## Exercise: comparing net spin moment per atom and degree of spin polarisation near the Fermi level across crystals that contain strontium

We start from a table of 20 crystals that contain strontium. The columns give the net spin moment per atom and degree of spin polarisation near the Fermi level, which were obtained from PBEsol calculations run in VASP 6.6.1. The mean atomic mass needs no calculation of the electronic structure. The formula is enough to give it.

| crystal | structure | mean atomic mass (u) | net moment per atom (μB) | degree of spin polarisation (%) |
|---|---|---|---|---|
| Sr2CuSbO6 | Fm-3m | 45.65 | 0.02 | 10.52 |
| SrCoNO2 | P4/mmm | 38.51 | 0.08 | 38.58 |
| BaSrZrVO6 | F-43m | 46.31 | 0.10 | 87.13 |
| Sr2NiReO6 | I4/m | 51.61 | 0.10 | 62.74 |
| Sr2CoCu2S2O2 | I4/mmm | 50.82 | 0.20 | 66.23 |
| Sr2HfCrO6 | Fm-3m | 50.17 | 0.20 | 100.00 |
| SrCaHfRuO6 | I-4 | 50.33 | 0.20 | 96.09 |
| Ba2SrRuSe6 | R-3 | 93.72 | 0.21 | 12.76 |
| SrTiO2 | R3m | 41.87 | 0.25 | 12.11 |
| Ba2SrIrO6 | Fm-3m | 65.05 | 0.27 | 28.42 |
| Sr2ReGeO6 | P-3m1 | 53.01 | 0.27 | 44.41 |
| SrRuO3 | P4/mbm | 47.34 | 0.34 | 30.44 |
| Sr2FeSnO6 | Fm-3m | 44.58 | 0.35 | 61.05 |
| Sr2FeWO6 | Fm-3m | 51.09 | 0.40 | 99.99 |
| SrScFe4Ge4 | C2/m | 64.65 | 0.44 | 52.47 |
| SrMnInO4 | I4mm | 45.91 | 0.47 | 30.02 |
| SrCoO3 | cubic perovskite | 38.91 | 0.49 | 75.26 |
| SrCo2O3 | Cmmm | 42.25 | 0.51 | 73.80 |
| SrLaFe2O6 | P4/mmm | 43.42 | 0.63 | 48.30 |
| SrLiMnAs2 | I-4m2 | 59.87 | 0.75 | 14.58 |

Reading down the degree of spin polarisation near the Fermi level column, Sr2HfCrO6 has the highest value at 100.00 %, and Sr2CuSbO6 has the lowest at 10.52 %. There is no obvious tendency linking degree of spin polarisation near the Fermi level and mean atomic mass among these crystals. If we pick out the 17 crystals that contain oxygen, their mean degree of spin polarisation near the Fermi level is 56.77 %, compared with 26.60 % for the remaining ones.